We calculate the density of states near the Fermi level and maximum atomic spin moment of 6 zinc-doped crystals that contain iron with r2SCAN+rVV10, using the unnamed code, and collect the results in the table below.

```
crystal,crystal structure,defect,DOS within 0.4 eV of the Fermi level (states/eV per atom),max. spin moment of an atom (μB)
GaFe3,Cu3Au type,"Zn-doped, cell of 32 atoms",0.47,2.6
Fe,fcc,"Zn-doped, cell of 27 atoms",0.82,2.9
AlFeCo2,Heusler,"Zn-doped, cell of 32 atoms",0.45,2.9
Fe4Co3Ni,Im-3m,"Zn-doped, cell of 32 atoms",0.62,3.1
FeCo2Si,Heusler,"Zn-doped, cell of 32 atoms",0.41,3.1
FeNi3,Cu3Au type,"Zn-doped, cell of 32 atoms",0.56,3.2
```

The density of states near the Fermi level is highest for Zn-doped Fe, at 0.82 states/eV per atom, and lowest for Zn-doped FeCo2Si, at 0.41 states/eV per atom. Knowing the density of states near the Fermi level of a crystal here tells you little about its maximum atomic spin moment.